This table collects calculated band gaps for 14 crystals of space group F-43m, obtained with mBJ in VASP. All crystal structures had previously been relaxed using r2SCAN. The mean atomic mass is fixed by the formula of each crystal.

```
crystal     mean atomic mass (u)  band gap (eV)
Mn2AlCo                    48.95            0.0
Si7PbC8                    31.24            2.2
Y4MgZnS8                   50.13            2.3
KSrZrNbO6                  40.68            3.2
LaAgPbTeO6                 67.76            0.1
Cr4CdCoO8                  36.24            2.8
BaNaHfNbO6                 52.77            3.5
ZnCr4CoO8                  32.88            2.7
Si7SnC8                    25.71            2.2
KBaTiNbO6                  41.32            2.5
BaNaHfBiO6                 64.38            2.7
BaSrNiWO6                  56.35            3.5
Mg2SeS                     39.91            4.3
Si7GeC8                    22.83            2.4
```

In this set, the mean atomic mass does not follow the band gap in any clear way. The values of band gap span from 4.3 eV for Mg2SeS down to 0.0 eV for Mn2AlCo.